**Crystals that contain tin: density, formation energy, transverse speed of sound and Young's modulus**

What follows is a table of 9 crystals that contain tin. For each, the density, formation energy, transverse speed of sound and Young's modulus come from calculations with PET-MAD-S 1.6, carried out in UPET.

| crystal | structure | density (g/cm³) | formation energy (eV/atom) | transverse speed of sound (km/s) | Young's modulus (GPa) |
|---|---|---|---|---|---|
| AuSn | CsCl type | 12.141 | 0.064 | 0.540 | 10.47 |
| Zr2SnN4 | Imma | 6.306 | -1.143 | 3.750 | 233.25 |
| SrSnSe2 | Imma | 5.172 | -1.380 | 2.346 | 71.21 |
| LaIn2Sn | P4/mmm | 7.587 | -0.623 | 1.833 | 63.69 |
| HfSn5C6 | P31m | 7.272 | 0.548 | 3.217 | 190.65 |
| NbV5Sn2 | P-4m2 | 7.783 | -0.098 | 2.471 | 129.11 |
| CdSnSeS | P4/mmm | 5.985 | -0.534 | 2.146 | 71.63 |
| Sn4Te3Se | Pm-3m | 6.201 | -0.295 | 1.850 | 54.18 |
| SrSnSe2 | Fd-3m | 5.148 | -1.357 | 2.376 | 72.45 |

The highest transverse speed of sound belongs to Zr2SnN4 (3.750 km/s), while AuSn has the lowest (0.540 km/s). Crystals with a higher transverse speed of sound tend to have a higher Young's modulus as well. One exception is SrSnSe2 (Imma). Its transverse speed of sound of 2.346 km/s is higher than the 2.146 km/s of CdSnSeS, but its Young's modulus, at 71.21 GPa, is lower than that of CdSnSeS, at 71.63 GPa.